We calculated product of resistivity and mean free path and Young's modulus for 7 crystals of space group P2/m with r2SCAN, using the unnamed plane-wave code. The table gives the results.

| crystal | resistivity × mean free path (×10⁻¹⁶ Ω m²) | Young's modulus (GPa) |
|---|---|---|
| Al5Co | 14.664 | 177.22 |
| NbWMo2 | 9.179 | 299.10 |
| NbMo3 | 7.978 | 280.12 |
| TiMo3 | 7.357 | 231.77 |
| TaNbMo2 | 7.031 | 203.92 |
| WMo3 | 6.846 | 351.17 |
| TiNbMo2 | 6.247 | 159.11 |

The Young's modulus ranges from 159.11 GPa for TiNbMo2 to 351.17 GPa for WMo3. In this set, the Young's modulus does not follow the product of resistivity and mean free path in any clear way.